# Outward shift of the neighbours, maximum shift of a host atom and defect formation energy of point defects in crystals that contain oxygen

For 13 point defects in crystals that contain oxygen we calculated the outward shift of the neighbours, maximum shift of a host atom and defect formation energy with MACE-MPA-0, running MACE 0.3.16, and the results are summarised below.

| crystal | crystal structure | defect | mean outward shift of neighbours (Å) | max. shift of a host atom (Å) | defect formation energy (eV) |
|---|---|---|---|---|---|
| Zr2HfSiO8 | Cmm2 | Hf-on-Zr antisite (site 1 of 2), cell of 24 atoms | -0.02 | 0.03 | -0.6 |
| MgZn4CdO6 | P2/m | Mg-on-Zn antisite (site 2 of 2), cell of 24 atoms | -0.02 | 0.03 | -2.8 |
| CaCuO2 | P4/mmm | Cu vacancy, cell of 31 atoms | 0.10 | 0.11 | 1.0 |
| Zn4SiGeO8 | I-4 | Zn vacancy, cell of 27 atoms | 0.09 | 0.15 | 5.7 |
| YTaSi2O8 | I-4m2 | Ta-on-Si antisite (site 2 of 2), cell of 36 atoms | 0.17 | 0.18 | 0.8 |
| TiIr3O8 | P2/m | O vacancy (site 2 of 4), cell of 23 atoms | 0.01 | 0.22 | 3.4 |
| ZrHfO4 | I-4m2 | Zr vacancy, cell of 29 atoms | 0.17 | 0.23 | 15.6 |
| LiIO3 | P6_3 | Li vacancy, cell of 29 atoms | 0.14 | 0.25 | 4.2 |
| ZrTiO4 | P2/c | O vacancy (next to 1 Ti and 2 Zr), cell of 35 atoms | 0.10 | 0.27 | 5.4 |
| Mg2ZnO3 | P2_1/m | O vacancy (next to 3 Mg and 3 Zn), cell of 23 atoms | -0.06 | 0.39 | 5.5 |
| Si3GeO8 | P1 | O vacancy (site 2 of 8), cell of 23 atoms | -0.18 | 0.43 | 4.8 |
| Ca4SbPO | I4mm | Ca vacancy (6-fold site), cell of 34 atoms | 0.54 | 0.54 | 2.4 |
| Rb2SnO2 | P2_12_12_1 | Rb vacancy (4-fold site), cell of 39 atoms | 0.14 | 1.00 | 1.5 |

At the top end, the Ca vacancy in Ca4SbPO reaches an outward shift of the neighbours of 0.54 Å, and at the bottom end the O vacancy in Si3GeO8 has -0.18 Å. We see no obvious link between maximum shift of a host atom and outward shift of the neighbours in this set. The energies are for neutral defects, taking the pure elements as the source and sink of atoms.